Minimum optical phonon frequencies across a set of crystals that contain cerium

For 9 crystals that contain cerium, the table gives minimum optical phonon frequencies as calculated with MACE-MPA-0 in MACE 0.3.16. The column of mean atomic mass follows from the formula alone.

| crystal | structure | min. optical phonon at Γ (cm⁻¹) | mean atomic mass (u) |
|---|---|---|---|
| CeClO | P4/nmm | 102 | 63.9 |
| CeCu2Si2 | I4/mmm | 78 | 64.7 |
| CeTi2Si2Sb | P4mm | 67 | 69.0 |
| Li2CeYSe4 | C2/m | 65 | 69.8 |
| Ce2HfO6 | Immm | 63 | 61.6 |
| CeLu2H9 | P-3m1 | 61 | 41.6 |
| NaCeO2 | I4_1/amd | 37 | 48.8 |
| CeIr5 | P6/mmm | 16 | 183.5 |
| Ce2CuS4 | I4/mmm | -121 | 67.4 |

Here, knowing the mean atomic mass of a crystal says little about its minimum optical phonon frequency. With 102 cm⁻¹, CeClO has the highest minimum optical phonon frequency in the table, while Ce2CuS4 has the lowest, -121 cm⁻¹. Imaginary phonon frequencies are written in the table as negative numbers. If any are present, the structure is not stable in the form shown.